Below are calculated values for 11 selenium-doped crystals that contain silicon. The table gives the gap between filled and empty levels and distance to the site's neighbours, computed with r2SCAN in VASP 6.6.1.

| crystal | crystal structure | defect | gap between filled and empty levels (eV) | mean distance to neighbours (Å) |
|---|---|---|---|---|
| Si | Cmcm | Se-doped, cell of 36 atoms | 0.000 | 2.5430 |
| BeSiAs2 | I-42d | Se-doped, cell of 32 atoms | 0.000 | 2.3853 |
| Si5GeN8 | Pm | Se-doped, cell of 28 atoms | 0.000 | 2.2902 |
| Zr3HfSi4S4 | I4mm | Se-doped, cell of 24 atoms | 0.000 | 2.7508 |
| ZrSiS | P4/nmm | Se-doped, cell of 24 atoms | 0.000 | 2.7605 |
| SiC | wurtzite | Se-doped, cell of 36 atoms | 0.232 | 2.1152 |
| Si5SnN8 | Pm | Se-doped, cell of 28 atoms | 0.445 | 2.2968 |
| SiN2 | Pa-3 | Se-doped, cell of 24 atoms | 0.814 | 1.9856 |
| Si3N4 | P6_3/m | Se-doped, cell of 28 atoms | 1.728 | 1.9609 |
| SiO2 | P6_322 | Se-doped, cell of 36 atoms | 3.741 | 1.8990 |
| SrSiO3 | P-1 | Se-doped, cell of 30 atoms | 4.659 | 2.1498 |

The distance to the site's neighbours and the gap between filled and empty levels tend to move in opposite directions. A larger distance to the site's neighbours usually comes with a smaller gap between filled and empty levels. An exception to the trend: Se-doped SrSiO3 has a larger distance to the site's neighbours than Se-doped SiN2 (2.1498 Å against 1.9856 Å), but a larger gap between filled and empty levels (4.659 eV against 0.814 eV).